### Computed Drude plasma energy, volume per atom, product of resistivity and mean free path and formation energy for crystals of space group Fm-3m

In this section I turn to 7 crystals of space group Fm-3m. Their Drude plasma energy, volume per atom, product of resistivity and mean free path and formation energy, as listed below, come from calculations with PBE that I carried out in VASP.

```
crystal  Drude plasma energy (eV)  volume per atom (Å³)  resistivity × mean free path (×10⁻¹⁶ Ω m²)  formation energy (eV/atom)
CrW3                         5.53                  15.1                                         9.1                        0.06
ZrV3                         6.11                  15.6                                         5.0                        0.19
YAg3                         5.60                  20.8                                        11.0                       −0.23
NbAu3                        4.16                  17.8                                        14.5                       −0.04
TaIn3                        4.83                  23.0                                         7.9                        0.68
KW3                          5.23                  18.0                                         9.2                        1.76
Nb3Fe                        4.89                  16.0                                        10.2                        0.01
```

I find that product of resistivity and mean free path and formation energy tend to move in opposite directions: where the product of resistivity and mean free path is larger, the formation energy is usually lower. A counterexample: KW3 (product of resistivity and mean free path 9.2 ×10⁻¹⁶ Ω m², formation energy 1.76 eV/atom) and ZrV3 (product of resistivity and mean free path 5.0 ×10⁻¹⁶ Ω m², formation energy 0.19 eV/atom). The product of resistivity and mean free path of KW3 is larger, yet its formation energy is higher. Similar products of resistivity and mean free path do not imply similar formation energies, as CrW3 and KW3 show: 9.1 ×10⁻¹⁶ Ω m² and 9.2 ×10⁻¹⁶ Ω m² in product of resistivity and mean free path, but 0.06 eV/atom and 1.76 eV/atom in formation energy. No crystal in the table exceeds KW3 in formation energy (1.76 eV/atom), and none falls below YAg3 (−0.23 eV/atom).